The table lists the density of states near the Fermi level, maximum shift of a host atom and outward shift of the neighbours of 8 point defects in crystals that contain silicon. All values were calculated with r2SCAN in the unnamed plane-wave code.

```
crystal,crystal structure,defect,DOS within 0.4 eV of the Fermi level (states/eV per atom),max. shift of a host atom (Å),mean outward shift of neighbours (Å)
HfCoNiSi2,C2/m,"Co-on-Hf antisite, cell of 30 atoms",0.5,0.06,0.002
VSi2,P6_422,"V-on-Si antisite, cell of 27 atoms",0.4,0.06,0.006
CoSi2,fluorite,"Si vacancy, cell of 23 atoms",0.4,0.02,-0.022
TiVSi2Ge2,F222,"V vacancy, cell of 35 atoms",0.4,0.13,-0.036
Ni2Pt2SiGe3,Pm,"Pt vacancy (next to 4 Ge, 4 Ni and 2 Si), cell of 31 atoms",0.3,0.30,-0.107
WMoSi4C6,P3m1,"C vacancy (site 5 of 6), cell of 47 atoms",0.3,0.41,-0.167
Ni3PtSi4,Pm,"Pt-on-Ni antisite (site 2 of 3), cell of 32 atoms",0.3,0.11,0.068
Si6GeC5,Pmm2,"C vacancy (site 3 of 3), cell of 47 atoms",0.1,0.38,-0.067
```

The largest outward shift of the neighbours in the table is that of the Pt-on-Ni antisite in Ni3PtSi4. The smallest is that of the C vacancy in WMoSi4C6. The outward shift of the neighbours and the maximum shift of a host atom tend to move in opposite directions. A larger outward shift of the neighbours mostly comes with a smaller maximum shift of a host atom. Compare the Pt-on-Ni antisite in Ni3PtSi4 with the Si vacancy in CoSi2. The outward shift of the neighbours of the Pt-on-Ni antisite in Ni3PtSi4 is larger, 0.068 Å against -0.022 Å. But the maximum shift of a host atom of the Pt-on-Ni antisite in Ni3PtSi4 is larger, 0.11 Å against 0.02 Å.